**Volume per atom, effective electron mass and minimum direct gap of crystals of four elements from calculation**

We calculated the volume per atom, effective electron mass and minimum direct gap of 8 crystals of four elements with r2SCAN+rVV10, using the unnamed plane-wave code, and collect the results in the table below.

```
crystal,volume per atom (Å³),electron mass (mₑ),minimum direct gap (eV)
Al2Bi2Te3S3 (Pm),26.85,0.255,0.8
GaTlSeS (P-6m2),25.89,0.111,0.7
Y2TlCuS4 (Cmcm),22.62,0.612,1.4
SrPtS2O (Cmcm),19.37,0.588,0.8
Be4CdSe2S3 (R3m),17.33,0.540,2.5
ScIn2Cu3O6 (C2/m),13.26,0.623,1.4
CaSn2PbO6 (P4/mmm),13.13,0.276,3.5
Ca2ScVO6 (I4/m),11.34,1.044,2.0
```

A larger minimum direct gap is, for most of the crystals, accompanied by a smaller volume per atom. For Al2Bi2Te3S3 and GaTlSeS the trend is reversed: Al2Bi2Te3S3 has the larger minimum direct gap of the two (0.8 eV against 0.7 eV), while its volume per atom is larger (26.85 Å³ against 25.89 Å³). A mean minimum direct gap of 1.2 eV is found for the 5 crystals that contain sulfur, and one of 2.3 eV for all others.